Results for crystals with the cubic Laves structure that contain cobalt: lattice parameter a and maximum zone-centre phonon frequency without LO shift

All values in the table were calculated with PET-OMat-S using UPET. They cover the lattice parameter a and maximum zone-centre phonon frequency without LO shift of 8 crystals with the cubic Laves structure that contain cobalt.

| crystal | a (Å) | max. phonon at Γ, no LO shift (cm⁻¹) |
|---|---|---|
| TiCo2 | 6.6467 | 366 |
| MnCo2 | 6.6572 | 392 |
| NbCo2 | 6.7203 | 355 |
| HfCo2 | 6.8614 | 308 |
| ZrCo2 | 6.8995 | 299 |
| LuCo2 | 7.0531 | 261 |
| YCo2 | 7.1498 | 238 |
| SrCo2 | 7.4612 | 174 |

MnCo2 marks the upper end of the maximum zone-centre phonon frequency without LO shift range with 392 cm⁻¹, and SrCo2 the lower end with 174 cm⁻¹. A higher maximum zone-centre phonon frequency without LO shift mostly goes with a smaller lattice parameter a. MnCo2 has a higher maximum zone-centre phonon frequency without LO shift than TiCo2, 392 cm⁻¹ against 366 cm⁻¹, but a larger lattice parameter a, 6.6572 Å against 6.6467 Å. This runs against the trend.